This entry covers 13 crystals that contain tungsten. Their densities come from LDA calculations run in VASP. The column for the mean atomic mass is taken from the formula rather than from the calculations.

| crystal | mean atomic mass (u) | density (g/cm³) |
|---|---|---|
| WS3 (ReO3 type) | 70.00 | 4.73 |
| Zr2HfWF12 (R-3m) | 48.30 | 4.89 |
| WSe3 (P-1) | 105.19 | 7.93 |
| Zr2WN3 (P-3m1) | 68.05 | 10.33 |
| TiWN2 (R-3m) | 64.93 | 11.39 |
| W2SiGe (Cmmm) | 117.10 | 13.28 |
| TaCo6W (P-6m2) | 89.80 | 13.50 |
| TaNbW2CN3 (P4mm) | 86.95 | 14.11 |
| TiTaW2 (Cmm2) | 149.12 | 15.57 |
| AgPtW3Mo3 (Pmmm) | 142.79 | 15.69 |
| Ta3Ru5W2 (P4/mmm) | 141.59 | 15.80 |
| MgPt2W (P4/mmm) | 149.58 | 16.52 |
| PtIrWMo (Pmmm) | 166.77 | 18.92 |

The highest density belongs to PtIrWMo, and the lowest to WS3. A higher density tends to come with a higher mean atomic mass in this table. TiWN2 and WS3 go against this: TiWN2 has a density of 11.39 g/cm³ and WS3 one of 4.73 g/cm³, but the mean atomic mass is 64.93 u for TiWN2 and 70.00 u for WS3, so that of TiWN2 is lower. WS3 is the less dense of the two even though its atoms are heavier. The reason is that they take up more room: 24.600 Å³ per atom against 9.464 Å³ for TiWN2. Since density is mean atomic mass over volume per atom, the extra volume more than offsets the extra mass. Averaged over the 3 crystals that contain platinum, the density is 17.04 g/cm³. For the rest it is 11.15 g/cm³.